**Films with (11-20) faces: computed ionisation energy and minimum direct gap**

We calculate the ionisation energy and minimum direct gap of 10 films with (11-20) faces with PBEsol+D3, using GPAW, and collect the results in the table below. The structures come from a prior relaxation with PBEsol.

```
crystal            crystal structure    film  ionisation energy (eV)  minimum direct gap (eV)
Cd2PI(11-20)                    P3m1  10.9 Å                     5.0                    0.969
Al2InAsP2(11-20)                P3m1  10.0 Å                     5.4                    1.146
In2BAs3(11-20)                  P3m1   4.0 Å                     5.1                    1.428
MgZnNF(11-20)                  P-6m2   5.3 Å                     4.6                    1.532
In2SbAs(11-20)                   R3m   4.5 Å                     4.9                    1.588
AlGaInAs3(11-20)                P3m1   4.1 Å                     5.4                    1.735
Ga3SbAsP(11-20)                 P3m1   4.1 Å                     5.1                    1.738
Zn2Cd2TeS3(11-20)               P3m1   6.1 Å                     5.6                    1.894
AlGaPN(11-20)                   P3m1   3.5 Å                     5.7                    2.502
BeO(11-20)                  wurtzite   4.0 Å                     6.6                    5.950
```

The table shows a tendency for the ionisation energy to increase with the minimum direct gap. A comparison of In2SbAs(11-20) and Al2InAsP2(11-20) runs against this tendency. In2SbAs(11-20) has the larger minimum direct gap of the two (1.588 eV against 1.146 eV), while its ionisation energy (4.9 eV) is lower than that of Al2InAsP2(11-20) (5.4 eV). MgZnNF(11-20) and Cd2PI(11-20) contradict the tendency too. The minimum direct gap is 1.532 eV for MgZnNF(11-20) and 0.969 eV for Cd2PI(11-20), so MgZnNF(11-20) has the larger minimum direct gap, yet the ionisation energy of MgZnNF(11-20), at 4.6 eV, is lower than the value of 5.0 eV for Cd2PI(11-20). BeO(11-20) has the highest ionisation energy in the table (6.6 eV), and MgZnNF(11-20) has the lowest ionisation energy (4.6 eV).